## Calculated change in volume per atom and substitution energy for point defects in crystals that contain sulfur

We look at 14 point defects in crystals that contain sulfur in this table. The change in volume per atom and substitution energy were calculated with MACE-MPA-0+D3(BJ), using MACE 0.3.16.

| crystal | crystal structure | defect | change in volume (%) | substitution energy (eV) |
|---|---|---|---|---|
| Zr2SN2 | P6_3/mmc | As-doped, cell of 30 atoms | 0.819 | 2.0 |
| Mo2Se3S | P3m1 | Sb-doped, cell of 24 atoms | 0.471 | 1.5 |
| W2Te2SeS | P3m1 | P-doped, cell of 24 atoms | 0.376 | 1.2 |
| W2MoS6 | Cm | V-doped, cell of 36 atoms | -0.167 | 0.1 |
| WTeS | P-6m2 | Sb-doped, cell of 24 atoms | 0.389 | 0.4 |
| Ga3InS4 | P3m1 | Cl-doped, cell of 32 atoms | -0.332 | -0.4 |
| WS2 | P6_3/mmc | Rh-doped, cell of 24 atoms | 0.827 | 2.2 |
| WMo3Se2S6 | P3m1 | Sb-doped, cell of 36 atoms | 0.400 | 1.5 |
| HfSnSe3S | P3m1 | As-doped, cell of 24 atoms | -1.341 | 1.8 |
| Cu2ZnSnS4 | I-4 | Rh-doped, cell of 32 atoms | -2.205 | 1.3 |
| W2Mo2SeS7 | P3m1 | Br-doped, cell of 48 atoms | 1.000 | 0.6 |
| WMoSe2S2 | P-6m2 | Re-doped, cell of 24 atoms | 0.745 | 1.2 |
| CuSbS2 | Pnma | Si-doped, cell of 32 atoms | 0.165 | 1.8 |
| W3MoSe5S3 | P3m1 | I-doped, cell of 36 atoms | 1.441 | 1.0 |

I-doped W3MoSe5S3 has the largest change in volume per atom in the table, at 1.441 %. Rh-doped Cu2ZnSnS4 has the smallest change in volume per atom, at -2.205 %. There is no clear link between the change in volume per atom and the substitution energy here. The mean change in volume per atom is 0.626 % for the 8 crystals that contain tungsten. It is -0.404 % for all the others.

We treat the defects as neutral. Atoms added or removed are exchanged with the pure elements, and the energies are given on that basis.